Band gap and volume per atom across crystals that contain silicon

Below are calculated values of the band gap and volume per atom for 10 crystals that contain silicon. The method throughout was SCAN+rVV10, run in VASP.

| crystal | structure | band gap (eV) | volume per atom (Å³) |
|---|---|---|---|
| ZrSi3Ge3C | P3m1 | 0.0 | 19.577 |
| NbMoSi4 | P4/mmm | 0.0 | 13.884 |
| Cu2Si | P-62m | 0.0 | 11.807 |
| SiSnP2 | I-42d | 0.0 | 21.473 |
| HfSiO4 | F-43m | 5.2 | 22.568 |
| TaSi2 | P6_422 | 0.0 | 14.232 |
| SiGe2Sn | Pmm2 | 0.0 | 24.556 |
| SiO2 | I-42d | 6.5 | 14.641 |
| SiF3 | Fm-3m | 4.4 | 14.401 |
| GeSiC2 | P3m1 | 2.0 | 11.062 |

The volume per atom is largest for SiGe2Sn (24.556 Å³) and smallest for GeSiC2 (11.062 Å³). No obvious pattern links the volume per atom of these crystals to their band gap.